The table below lists the band gap and electron affinity of 9 sheets that contain sulfur, all calculated with SCAN in GPAW 26.7.0. These runs start from structures that PBE had already relaxed.

| crystal | band gap (eV) | electron affinity (eV) |
|---|---|---|
| NbMoS4 | 0.15 | 6.0 |
| Hf2TiSeS5 | 0.67 | 5.6 |
| Ge2TeS | 1.06 | 3.4 |
| Hf2SnSeS5 | 1.07 | 5.5 |
| ZrHf2SeS5 | 1.32 | 5.1 |
| WMoSe2S2 | 1.57 | 4.1 |
| InS | 1.96 | 4.7 |
| GeS | 2.03 | 3.3 |
| GaS | 2.77 | 3.8 |

Electron affinity and band gap tend to move in opposite directions here. The crystals with a larger electron affinity mostly show a smaller band gap. This does not hold for InS and Ge2TeS, though: the electron affinity of InS is larger (4.7 eV compared with 3.4 eV), yet its band gap is larger than that of Ge2TeS (1.96 eV compared with 1.06 eV).